Results for crystals of space group Cmmm that contain molybdenum: formation energy, Debye temperature and Poisson's ratio

For 8 crystals of space group Cmmm that contain molybdenum, the formation energy, Debye temperature and Poisson's ratio were calculated with SevenNet-l3i5 using SevenNet. The results are given in the table below.

```
crystal,formation energy (eV/atom),elastic Debye temperature (K),Poisson's ratio
WMoSi4,-0.44,491.43,0.299
Al2Mo,-0.22,379.32,0.360
TiMo3,-0.08,291.54,0.411
NbMo3,-0.07,265.58,0.425
TiMo,-0.16,265.17,0.420
TiMo7,-0.04,264.66,0.429
TaMo,-0.14,250.64,0.399
AgMo3,0.23,230.37,0.427
```

When the crystals were compared pairwise, the one with the higher Poisson's ratio usually also had the higher formation energy. An exception was TiMo, whose Poisson's ratio of 0.420 exceeded the 0.411 of TiMo3, while its formation energy of -0.16 eV/atom was lower than the -0.08 eV/atom of TiMo3. Of the crystals in the table, TiMo7 had the highest Poisson's ratio (0.429) and WMoSi4 the lowest Poisson's ratio (0.299). A similar Poisson's ratio did not imply a similar formation energy: NbMo3 (0.425) and AgMo3 (0.427) had values of formation energy of -0.07 eV/atom and 0.23 eV/atom, respectively.